# Computed band gaps for a set of crystals of space group R3 that contain sulfur

Calculated values of band gaps are reported here for 10 crystals of space group R3 that contain sulfur. They were obtained with VASP 6.6.1 at the HSE06 level. The structures employed here were taken from earlier relaxations performed with PBEsol. The mean atomic mass requires no calculation, being determined by the composition of each crystal.

| crystal | band gap (eV) | mean atomic mass (u) |
|---|---|---|
| NbCr2AlS6 | 0.00 | 41.6 |
| Ti2GaCuS6 | 0.86 | 42.1 |
| AlGa2InS6 | 1.95 | 47.4 |
| Li2TaNbS6 | 1.66 | 48.0 |
| NaLiTaNbS6 | 1.98 | 49.6 |
| MgTiSb2S6 | 1.35 | 50.8 |
| Co4SbAs3S4 | 1.52 | 59.2 |
| TiCdSb2S6 | 1.37 | 59.6 |
| MgTiBi2S6 | 1.55 | 68.2 |
| Sn3TeSe3S2 | 1.00 | 87.2 |

We find no consistent trend linking the mean atomic mass to the band gap among the entries listed. The band gap ranges from 0.00 eV for NbCr2AlS6 to 1.98 eV for NaLiTaNbS6.